Below are 11 point defects in crystals that contain sulfur with their maximum gap near the Fermi level, outward shift of the neighbours and maximum shift of a host atom. Each value was calculated in tblite with GFN1-xTB.

```
crystal,crystal structure,defect,max. gap near the Fermi level (eV),mean outward shift of neighbours (Å),max. shift of a host atom (Å)
W2SeS3,–,"Se-on-S antisite (site 2 of 3), sheet, cell of 36 atoms",2.153,0.00,0.037
W4SeS7,P3m1,"S-on-Se antisite, cell of 48 atoms",1.369,-0.02,0.020
W4Se3S5,Cm,"S-on-Se antisite (site 3 of 3), cell of 24 atoms",1.653,-0.02,0.021
WSeS,Cm,"S-on-Se antisite (site 1 of 4), cell of 24 atoms",1.524,-0.02,0.022
W3MoSe4S4,P3m1,"S-on-Se antisite (site 3 of 4), cell of 36 atoms",1.353,-0.03,0.032
WMoS4,P-3m1,"W-on-Mo antisite, cell of 48 atoms",0.716,-0.03,0.032
W3MoS8,P-6m2,"S vacancy (site 3 of 4), cell of 47 atoms",0.224,-0.06,0.075
W2Se3S,P3m1,"Se vacancy (site 3 of 3), cell of 23 atoms",0.297,-0.08,0.103
W2MoSe2S4,Cm,"Se vacancy (next to 1 Mo and 2 W), cell of 26 atoms",0.933,-0.09,0.178
WMoSe2S2,P-6m2,"Se vacancy, cell of 23 atoms",0.455,-0.13,0.198
W3MoSe6S2,P3m1,"Se vacancy (site 6 of 6), cell of 35 atoms",0.505,-0.14,0.181
```

Sorting by outward shift of the neighbours roughly reverses the order by maximum shift of a host atom. Crystals with a larger outward shift of the neighbours mostly have a smaller maximum shift of a host atom. The Se-on-S antisite in W2SeS3 is an exception. Its outward shift of the neighbours is larger than that of the S-on-Se antisite in W4SeS7 (0.00 Å against -0.02 Å). Yet its maximum shift of a host atom is larger: 0.037 Å against 0.020 Å. Mean outward shift of the neighbours: -0.08 Å for the 6 crystals that contain molybdenum, -0.03 Å for the others.